For 7 crystals that contain carbon, densities of states near the Fermi level were computed. The method was RPBE, and the program was VASP. The table shows the results. The structures used here come from a relaxation with r2SCAN. That step came first. The mean atomic mass is not a calculated result. It follows from the formula.

| crystal | structure | DOS within 0.2 eV of the Fermi level (states/eV per atom) | mean atomic mass (u) |
|---|---|---|---|
| SrGeCO | P3m1 | 0.966 | 47.1 |
| Ti2Mo2CN | I-4m2 | 0.832 | 52.3 |
| CdGeCO | P3m1 | 0.629 | 53.3 |
| Hf2V2CN3 | C2/m | 0.517 | 64.1 |
| Ta2VMoC4 | C2/m | 0.383 | 69.6 |
| Ta2Nb3C2N3 | Amm2 | 0.500 | 70.7 |
| ZrWC | P3m1 | 0.524 | 95.7 |

A higher mean atomic mass mostly goes with a lower density of states near the Fermi level. ZrWC and Ta2VMoC4 break the trend. The mean atomic mass is higher for ZrWC (95.7 u) than for Ta2VMoC4 (69.6 u). The density of states near the Fermi level is higher for ZrWC (0.524 states/eV per atom) than for Ta2VMoC4 (0.383 states/eV per atom). The density of states near the Fermi level is highest for SrGeCO (0.966 states/eV per atom) and lowest for Ta2VMoC4 (0.383 states/eV per atom).